# Ionisation energy, electron affinity and band gap of films that contain sodium

For 10 films that contain sodium, the table gives ionisation energy, electron affinity and band gap. The values come from SCAN calculations that I run in VASP. I relaxed the crystal structures beforehand with r2SCAN, a different method from the one behind these values.

| crystal | crystal structure | film | ionisation energy (eV) | electron affinity (eV) | band gap (eV) |
|---|---|---|---|---|---|
| Na3Sb(0001) | P6_3/mmc | 19.1 Å | 2.87 | 1.93 | 0.9 |
| Na2PtC2(11-20) | P-3m1 | 4.5 Å | 2.95 | 2.01 | 0.9 |
| NaLaTe2(10-10) | R-3m | 7.9 Å | 5.47 | 3.57 | 1.9 |
| NaBeAs(11-20) | P6_3/mmc | 7.6 Å | 4.75 | 2.72 | 2.0 |
| NaSbO2(110) | C2/c | 9.2 Å | 4.21 | 2.05 | 2.2 |
| NaLaO2(11-20) | R-3m | 5.4 Å | 3.49 | 1.25 | 2.2 |
| NaAgCl2(001) | – | 11 Å, Na at the surface | 5.01 | 2.75 | 2.3 |
| NaIO4(001) | I4_1/a | 5.9 Å | 8.66 | 5.72 | 2.9 |
| NaHO(010) | P2_1/m | 5.1 Å | 4.46 | 1.42 | 3.0 |
| NaReO4(101) | I4_1/a | 9.8 Å | 7.45 | 3.36 | 4.1 |

I see a tendency for the electron affinity to be larger in crystals whose ionisation energy is higher. NaLaO2(11-20) and Na3Sb(0001) go against this: NaLaO2(11-20) has the higher ionisation energy (3.49 eV against 2.87 eV), yet its electron affinity is smaller, 1.25 eV against 1.93 eV. One more counterexample involves Na2PtC2(11-20) and NaHO(010). For Na2PtC2(11-20) the ionisation energy is 2.95 eV, and for NaHO(010) it is 4.46 eV, so NaHO(010) has the higher ionisation energy, but the electron affinity of NaHO(010) (1.42 eV) is smaller than that of Na2PtC2(11-20) (2.01 eV). NaIO4(001) has the largest electron affinity in the table, 5.72 eV, and NaLaO2(11-20) the smallest, 1.25 eV.